## Table of minimum direct gap, density and mean nearest-neighbour distance for crystals that contain germanium

This page collects 7 crystals that contain germanium together with their minimum direct gap, density and mean nearest-neighbour distance, which we calculated with PBEsol using VASP. The mean atomic mass is included for reference and is fixed by the formula, not by any calculation.

```
crystal,structure,minimum direct gap (eV),mean atomic mass (u),density (g/cm³),mean nearest-neighbour distance (Å)
K2Ge2Br3Cl3,P-4m2,0.29,57,3.190,2.8390
NaAlGe,half-Heusler,0.24,41,3.241,2.7323
ZrGeO4,Pmmm,1.02,38,5.599,1.9696
Sc4GeO8,C2/m,3.56,29,4.088,1.9690
GePbO4,Pmn2_1,0.31,57,8.125,1.9688
Mg2ZrGeO6,Pmm2,2.84,31,4.050,1.8990
Hf2SiGeO8,P3m1,3.77,49,3.442,1.7587
```

The largest mean nearest-neighbour distance in the table belongs to K2Ge2Br3Cl3 (2.8390 Å), and the smallest to Hf2SiGeO8 (1.7587 Å). The mean nearest-neighbour distance and the minimum direct gap broadly move in opposite directions here, with a larger mean nearest-neighbour distance typically paired with a smaller minimum direct gap. The tendency does not hold for K2Ge2Br3Cl3 and NaAlGe. Although the mean nearest-neighbour distance of K2Ge2Br3Cl3 is larger (2.8390 Å against 2.7323 Å), its minimum direct gap is larger than that of NaAlGe (0.29 eV against 0.24 eV). A similar mean nearest-neighbour distance does not guarantee a similar minimum direct gap, as Sc4GeO8 and GePbO4 show. Their mean nearest-neighbour distance values are 1.9690 Å and 1.9688 Å, but their minimum direct gap values are 3.56 eV and 0.31 eV.